Band gap, energy above the bulk and layer spacing of sheets that contain chlorine

Below are band gap, energy above the bulk and layer spacing for 10 sheets that contain chlorine. They come from calculations with r2SCAN+D3(BJ), carried out in VASP 6.6.1.

```
crystal,form,band gap (eV),energy above the bulk (J/m²),layer spacing (Å)
YCl,2 layers,0.000,0.23,9.316
TiClO,2 layers,0.000,0.30,7.573
AgBiPCl,3 layers,0.000,1.33,7.282
Cd2I3Cl,2 layers,2.540,0.18,6.886
Mg3ICl5,2 layers,5.689,0.17,6.347
ZrTiP2Cl2,3 layers,0.828,0.37,6.005
YCl3,2 layers,5.386,0.16,5.994
ScCl3,2 layers,4.320,0.19,5.907
CdCl2,2 layers,4.455,0.20,5.881
CuCl2,4 layers,0.692,0.23,5.709
```

On the whole, the energy above the bulk falls as the band gap rises: where the band gap is larger, the energy above the bulk is mostly lower. ZrTiP2Cl2 and YCl go against this tendency. ZrTiP2Cl2 has the larger band gap (0.828 eV against 0.000 eV), yet its energy above the bulk is higher (0.37 J/m² against 0.23 J/m²). Of all entries, AgBiPCl shows the highest energy above the bulk (1.33 J/m²) and YCl3 the lowest (0.16 J/m²).